**A look at crystals of space group P4/mmm through their mean nearest-neighbour distance and transverse speed of sound**

Using CP2K and the LDA method, we computed the mean nearest-neighbour distance and transverse speed of sound for 12 crystals of space group P4/mmm, and the table gathers them in one place. The mean atomic mass was not computed in the calculations but derived from the formula.

```
crystal,mean nearest-neighbour distance (Å),mean atomic mass (u),transverse speed of sound (km/s)
CdHgTeSe,2.90,130,1.786
GeSnTe2,3.04,112,2.422
GeSnTeSe,2.94,99,2.432
PbSnS2,2.87,98,2.307
GeSnSe2,2.86,87,2.626
Ge2SeS,2.71,64,3.183
GeSnS2,2.75,64,2.731
GaInS2,2.68,62,2.313
Al3Cu,2.61,36,3.577
TiVCN,2.05,31,6.196
Ti2CN,2.10,30,6.447
Ca3MgO4,2.22,26,5.110
```

The highest transverse speed of sound belongs to Ti2CN (6.447 km/s), while CdHgTeSe has the lowest (1.786 km/s). The mean atomic mass and the transverse speed of sound are broadly linked in an inverse way, in that crystals with a higher mean atomic mass mostly show a lower transverse speed of sound. One exception is GeSnSe2. Its mean atomic mass of 87 u is higher than the 62 u of GaInS2, but its transverse speed of sound, at 2.626 km/s, is higher than that of GaInS2, at 2.313 km/s. A further exception appears with GeSnTe2 and PbSnS2. The mean atomic mass of GeSnTe2 is higher, at 112 u compared with 98 u for PbSnS2, but its transverse speed of sound, 2.422 km/s, is higher than that of PbSnS2, which is 2.307 km/s.